We calculated the electron affinity and minimum direct gap of 10 films with (110) faces that contain tellurium with HSE06@PBE, using GPAW, and list them in the following table. Before the property calculations, each structure was relaxed with PBE.

| crystal | crystal structure | film | electron affinity (eV) | minimum direct gap (eV) |
|---|---|---|---|---|
| Hg3TeSe2(110) | – | 7 Å, Se at the surface | 4.82 | 0.985 |
| HgTe(110) | – | 14 Å, Te at the surface | 4.56 | 0.733 |
| SnTe(110) | rock salt | 13.6 Å | 3.85 | 0.781 |
| CdTe(110) | – | 12 Å, Te at the surface | 3.83 | 1.867 |
| Pb2TeS(110) | P4/mmm | 6.3 Å | 3.44 | 1.337 |
| HfGeTe4(110) | Cmc2_1 | 3.8 Å | 3.43 | 2.084 |
| ZnTe(110) | zinc blende | 6.5 Å | 3.35 | 2.555 |
| Na2Te(110) | antifluorite | 15.5 Å | 2.46 | 2.782 |
| BaTe(110) | rock salt | 22.6 Å | 2.45 | 2.023 |
| Li2Te(110) | antifluorite | 11.5 Å | 2.25 | 3.414 |

- Of all entries, Li2Te(110) has the largest minimum direct gap, at 3.414 eV, and HgTe(110) the smallest minimum direct gap, at 0.733 eV.
- In most cases, the larger the minimum direct gap, the smaller the electron affinity.
- ZnTe(110) runs against this trend: its minimum direct gap is larger than that of BaTe(110) (2.555 eV against 2.023 eV), yet its electron affinity is larger (3.35 eV against 2.45 eV).